# Table of calculated lattice parameter a and formation energy: crystals of space group Fd-3m that contain silicon

For 8 crystals of space group Fd-3m that contain silicon, the lattice parameter a and formation energy were calculated with r2SCAN, using the unnamed plane-wave code. The results are given in the table below. Unlike the other columns, the mean atomic mass comes from the formula alone, not from the calculations.

| crystal | a (Å) | formation energy (eV/atom) | mean atomic mass (u) |
|---|---|---|---|
| CoNiSi4 | 10.6685 | -0.43 | 38.3 |
| FeCoSi4 | 10.6590 | -0.24 | 37.9 |
| Si2C | 8.0920 | 0.81 | 22.7 |
| Si3P4 | 9.8500 | -0.01 | 29.7 |
| Si3As4 | 10.3531 | 0.14 | 54.8 |
| Si3N4 | 7.7303 | -1.12 | 20.0 |
| In2Si2O7 | 9.4307 | -2.40 | 36.2 |
| Si3Sb4 | 11.3592 | 0.41 | 81.6 |

At the upper end of the lattice parameter a values is Si3Sb4, with 11.3592 Å. At the lower end is Si3N4, with 7.7303 Å. The lattice parameter a and the mean atomic mass mostly move in the same direction. A crystal with a larger lattice parameter a usually also has a higher mean atomic mass. One exception: CoNiSi4 has a larger lattice parameter a than Si3As4 (10.6685 Å against 10.3531 Å), while the mean atomic mass of CoNiSi4 is lower (38.3 u against 54.8 u).